**Crystals of space group Pmn2_1 that contain germanium: minimum optical phonon frequency, density and Young's modulus**

The table below lists minimum optical phonon frequency, density and Young's modulus for 16 crystals of space group Pmn2_1 that contain germanium. All values are calculated, using PET-OMAD-S in UPET.

```
crystal     min. optical phonon at Γ (cm⁻¹)  density (g/cm³)  Young's modulus (GPa)
ZrPtGe2                                  57             10.3                  56.72
GePb2C                                   30              8.6                  62.56
SiGe2Pb                                  34              6.1                  68.96
Si2Ge3Sn                                 38              4.6                  90.37
GeSn2C                                   49              6.3                 101.07
InPd2Ge                                  69              9.7                 101.90
Ge7C                                     42              5.5                 108.89
AuRhGe2                                  58             11.4                 121.31
AuIrGe2                                  48             13.5                 128.55
Pd2SiGe                                  95              8.6                 144.26
Ge3C                                     67              5.7                 147.34
Lu2Ru2SiGe                               85             10.6                 154.89
Pt2SiGe                                  31             13.2                 159.95
HfTiGe2                                  94              9.2                 175.67
Ru2SiGe                                 121              9.1                 265.80
MgCdGe2O6                               107              6.4                 266.13
```

In this set, density and Young's modulus look unrelated. The density ranges from 4.6 g/cm³ for Si2Ge3Sn to 13.5 g/cm³ for AuIrGe2. Group the crystals by whether they contain carbon. The 4 that do have a mean density of 6.5 g/cm³. The others come to 9.4 g/cm³.